All the values in the table below come from calculations, not measurements: PET-MAD-S 1.6 in UPET was used to work out the elastic constant C12, density and Young's modulus of 14 crystals that contain gallium.

| crystal | structure | C12 (GPa) | density (g/cm³) | Young's modulus (GPa) |
|---|---|---|---|---|
| GaPt6SiGe | P-6 | 198.19 | 16.4 | 90 |
| Ga2InHg3C3 | P-62m | 80.85 | 9.3 | 91 |
| VGaPb2O6 | P4/mmm | 125.63 | 9.0 | 238 |
| YSc2Ga2N5 | R-3m | 139.31 | 5.8 | 248 |
| GaIn2SbAs2 | P3m1 | 33.95 | 5.5 | 65 |
| Ga2In2SbAs3 | R3m | 35.38 | 5.5 | 74 |
| Ga2InB2As5 | I-4m2 | 33.96 | 5.5 | 130 |
| GaInS2 | P4/mmm | 48.92 | 5.1 | 75 |
| GaAlSb2 | R3m | 31.78 | 4.8 | 69 |
| Al2Ga2Sb3As | P3m1 | 37.55 | 4.8 | 80 |
| Li2AlGaTe4 | I-4 | 19.97 | 4.3 | 37 |
| LuAl2GaS6 | R3 | 76.06 | 4.3 | 90 |
| Al2Ga2InP5 | R3m | 46.30 | 3.6 | 110 |
| Ca4GaSb | R-3m | 21.29 | 2.9 | 42 |

The elastic constant C12 and the Young's modulus tend to rise together in this table, although not without exception. Compared with Ga2InB2As5, GaInS2 has the higher elastic constant C12 (48.92 GPa against 33.96 GPa), yet its Young's modulus of 75 GPa is lower than the 130 GPa of Ga2InB2As5. We see this again for GaPt6SiGe and Al2Ga2InP5. Here GaPt6SiGe has the higher elastic constant C12, 198.19 GPa compared with 46.30 GPa for Al2Ga2InP5. Even so, its Young's modulus is lower, at 90 GPa as opposed to 110 GPa.

Whether every one of these crystals can be made is not something these calculations reveal, and some exist only on paper.